## The volume per atom and density of crystals that contain germanium from calculation

The table lists the calculated volume per atom and density of 9 crystals that contain germanium, obtained with PBE in the unnamed code. The mean atomic mass follows from the formula and is not a calculated result.

| crystal | mean atomic mass (u) | volume per atom (Å³) | density (g/cm³) |
|---|---|---|---|
| AlGeSbH2 (R3m) | 45 | 16.0 | 4.6 |
| ZnGe2N (P6/mmm) | 56 | 18.0 | 5.2 |
| GeSn2O3 (Pm) | 60 | 18.1 | 5.5 |
| HfTi2Ge3 (P4/mmm) | 82 | 23.9 | 5.7 |
| Ge2N (CdI2 type) | 53 | 15.4 | 5.7 |
| GaGeO (P4/mmm) | 53 | 15.1 | 5.8 |
| GeN (Fd-3m) | 43 | 12.4 | 5.8 |
| GaGeSb2 (P6_3/mmc) | 96 | 24.9 | 6.4 |
| TiMo3Ge8 (C222) | 76 | 15.7 | 8.1 |

GaGeSb2 has the largest volume per atom in the table (24.9 Å³), and GeN has the smallest volume per atom (12.4 Å³). The crystals with a higher mean atomic mass mostly also have a larger volume per atom. One exception is TiMo3Ge8, whose mean atomic mass (76 u) is higher than that of ZnGe2N (56 u) while its volume per atom (15.7 Å³) is smaller than that of ZnGe2N (18.0 Å³). The 3 crystals that contain nitrogen have a mean volume per atom of 15.3 Å³, the others one of 18.9 Å³.